### Log entry, films with (11-20) faces: minimum direct gap, mean nearest-neighbour distance, surface energy and ionisation energy

The table below lists the minimum direct gap, mean nearest-neighbour distance, surface energy and ionisation energy of 16 films with (11-20) faces, all calculated with r2SCAN+D3(BJ) in the unnamed plane-wave code.

```json
[
  {"crystal": "LiTaO3(11-20)", "crystal structure": "R3c", "film": "7.7 Å", "minimum direct gap (eV)": 3.598, "mean nearest-neighbour distance (Å)": 1.90, "surface energy (J/m²)": 1.766, "ionisation energy (eV)": 7.3},
  {"crystal": "LiSbO3(11-20)", "crystal structure": "R-3", "film": "10.4 Å", "minimum direct gap (eV)": 2.826, "mean nearest-neighbour distance (Å)": 1.95, "surface energy (J/m²)": 1.678, "ionisation energy (eV)": 7.6},
  {"crystal": "LiCuS(11-20)", "crystal structure": "P6_3/mmc", "film": "9.7 Å", "minimum direct gap (eV)": 2.786, "mean nearest-neighbour distance (Å)": 2.29, "surface energy (J/m²)": 0.892, "ionisation energy (eV)": 5.7},
  {"crystal": "InBiO3(11-20)", "crystal structure": "R3c", "film": "8.8 Å", "minimum direct gap (eV)": 2.621, "mean nearest-neighbour distance (Å)": 2.11, "surface energy (J/m²)": 1.257, "ionisation energy (eV)": 6.1},
  {"crystal": "AlN(11-20)", "crystal structure": "P6_3/mmc", "film": "6.6 Å", "minimum direct gap (eV)": 2.617, "mean nearest-neighbour distance (Å)": 1.87, "surface energy (J/m²)": 2.507, "ionisation energy (eV)": 5.0},
  {"crystal": "CdCN2(11-20)", "crystal structure": "R-3m", "film": "15.9 Å", "minimum direct gap (eV)": 2.565, "mean nearest-neighbour distance (Å)": 1.50, "surface energy (J/m²)": 0.712, "ionisation energy (eV)": 5.0},
  {"crystal": "Zn2BeTeSe2(11-20)", "crystal structure": "P3m1", "film": "9.9 Å", "minimum direct gap (eV)": 2.485, "mean nearest-neighbour distance (Å)": 2.33, "surface energy (J/m²)": 0.572, "ionisation energy (eV)": 5.8},
  {"crystal": "GaInP2(11-20)", "crystal structure": "P3m1", "film": "8.0 Å", "minimum direct gap (eV)": 2.161, "mean nearest-neighbour distance (Å)": 2.38, "surface energy (J/m²)": 0.780, "ionisation energy (eV)": 5.6},
  {"crystal": "KYS2(11-20)", "crystal structure": "R-3m", "film": "6.1 Å", "minimum direct gap (eV)": 2.159, "mean nearest-neighbour distance (Å)": 2.77, "surface energy (J/m²)": 0.982, "ionisation energy (eV)": 4.4},
  {"crystal": "Li5NCl2(11-20)", "crystal structure": "R-3m", "film": "5.4 Å", "minimum direct gap (eV)": 1.932, "mean nearest-neighbour distance (Å)": 2.09, "surface energy (J/m²)": 0.670, "ionisation energy (eV)": 3.2},
  {"crystal": "GaInAsP(11-20)", "crystal structure": "R3m", "film": "12.4 Å", "minimum direct gap (eV)": 1.468, "mean nearest-neighbour distance (Å)": 2.41, "surface energy (J/m²)": 0.840, "ionisation energy (eV)": 5.3},
  {"crystal": "ZnSiN2(11-20)", "crystal structure": "P3m1", "film": "10.7 Å", "minimum direct gap (eV)": 1.332, "mean nearest-neighbour distance (Å)": 1.76, "surface energy (J/m²)": 1.406, "ionisation energy (eV)": 5.1},
  {"crystal": "ScInN2(11-20)", "crystal structure": "R-3m", "film": "11.5 Å", "minimum direct gap (eV)": 0.651, "mean nearest-neighbour distance (Å)": 2.19, "surface energy (J/m²)": 2.622, "ionisation energy (eV)": 4.2},
  {"crystal": "MgZn2N2(11-20)", "crystal structure": "P-3m1", "film": "8.3 Å", "minimum direct gap (eV)": 0.423, "mean nearest-neighbour distance (Å)": 2.04, "surface energy (J/m²)": 2.159, "ionisation energy (eV)": 4.8},
  {"crystal": "Al2InAsN2(11-20)", "crystal structure": "P3m1", "film": "7.0 Å", "minimum direct gap (eV)": 0.375, "mean nearest-neighbour distance (Å)": 1.98, "surface energy (J/m²)": 0.820, "ionisation energy (eV)": 4.8},
  {"crystal": "CaRu2O6(11-20)", "crystal structure": "P-31m", "film": "5.2 Å", "minimum direct gap (eV)": 0.295, "mean nearest-neighbour distance (Å)": 1.86, "surface energy (J/m²)": 0.895, "ionisation energy (eV)": 4.8}
]
```

Plotting the mean nearest-neighbour distance against the surface energy for this set gives no clear pattern. The surface energy ranges from 0.572 J/m² for Zn2BeTeSe2(11-20) up to 2.622 J/m² for ScInN2(11-20).